The table below lists the elastic constant C11, Debye temperature and Young's modulus of 7 crystals that contain nitrogen, which I calculated with HSE06 in VASP.

```
crystal             C11 (GPa)  elastic Debye temperature (K)  Young's modulus (GPa)
Al4GaAs3N2 (I-4m2)     198.18                          481.4                    149
Al4SeCN2 (I-42m)       244.82                          715.5                    233
Al4CSN2 (I-42m)        249.15                          816.8                    245
Al4CN2O (I-42m)        257.69                          880.9                    275
AlN (wurtzite)         411.00                          961.0                    329
B2AsN (P-4m2)          488.83                          954.8                    435
B2PN (P-4m2)           546.55                         1352.4                    526
```

B2PN had the highest Debye temperature in the table (1352.4 K), and Al4GaAs3N2 had the lowest Debye temperature (481.4 K). There was a general tendency for a higher elastic constant C11 to go with a higher Debye temperature. B2AsN and AlN did not fit this. The elastic constant C11 of B2AsN was higher (488.83 GPa against 411.00 GPa), but its Debye temperature was lower, 954.8 K against 961.0 K.